### Density and mean nearest-neighbour distance for a set of crystals of space group R3c

This table holds calculated values of the density and mean nearest-neighbour distance for 9 crystals of space group R3c. All calculations used SevenNet-l3i5+D3(BJ) and were run in SevenNet.

```
crystal,density (g/cm³),mean nearest-neighbour distance (Å)
GaBiO3,8.92,2.03
LiTaO3,7.37,1.95
ZnGeO3,6.32,1.91
ScInO3,5.58,2.08
AlGaO3,5.22,1.89
ScGaO3,5.02,1.97
NaNbO3,4.45,2.01
ScAlO3,4.05,1.92
Na3AsSe3,3.78,2.64
```

Sorting by the mean nearest-neighbour distance does not put the density in any recognisable order here. With 2.03 Å and 2.01 Å, GaBiO3 and NaNbO3 are nearly equal in mean nearest-neighbour distance, yet the density is 8.92 g/cm³ for GaBiO3 and 4.45 g/cm³ for NaNbO3. GaBiO3 has the highest density in the table, 8.92 g/cm³, and Na3AsSe3 the lowest, 3.78 g/cm³.